We calculated density, minimum optical phonon frequency, effective hole mass and formation energy for 9 crystals that contain oxygen with PBEsol, using the unnamed code, and put the results in the table below.

| crystal | structure | density (g/cm³) | min. optical phonon at Γ (cm⁻¹) | hole mass (mₑ) | formation energy (eV/atom) |
|---|---|---|---|---|---|
| LuYAl2O6 | P4/mmm | 7.0 | −265 | 0.73 | −3.23 |
| ScAl2BiO6 | I-42m | 6.7 | −223 | 1.02 | −2.65 |
| LuGaO3 | R-3c | 9.1 | −145 | 1.08 | −2.68 |
| LuScAl2O6 | I-42m | 6.4 | −250 | 1.09 | −3.23 |
| BaZr2PbO6 | I-42m | 7.3 | −76 | 1.15 | −2.95 |
| GaInCdO4 | R3m | 6.7 | 65 | 1.33 | −1.55 |
| Lu2ScAlO6 | P-6m2 | 7.1 | 73 | 1.51 | −3.43 |
| Sr2TiGeO6 | P-3m1 | 5.0 | −90 | 1.72 | −2.60 |
| GaInGeO4 | R3m | 5.8 | 49 | 3.56 | −1.44 |

There's a general trend here: the larger the effective hole mass, the higher the minimum optical phonon frequency, more or less. One exception is Sr2TiGeO6 against GaInCdO4: Sr2TiGeO6 has the larger effective hole mass (1.72 mₑ versus 1.33 mₑ), but its minimum optical phonon frequency is lower, −90 cm⁻¹ versus 65 cm⁻¹. GaInGeO4 and Lu2ScAlO6 don't follow it either: GaInGeO4 has the larger effective hole mass, 3.56 mₑ to 1.51 mₑ for Lu2ScAlO6, but a minimum optical phonon frequency of 49 cm⁻¹, which is lower than the 73 cm⁻¹ of Lu2ScAlO6. Averaged over the 3 crystals that contain gallium, effective hole mass comes to 1.99 mₑ. For all the others it's 1.20 mₑ. Any phonon frequency listed below zero is really an imaginary frequency. When that shows up, we read it as the structure not being stable in this form.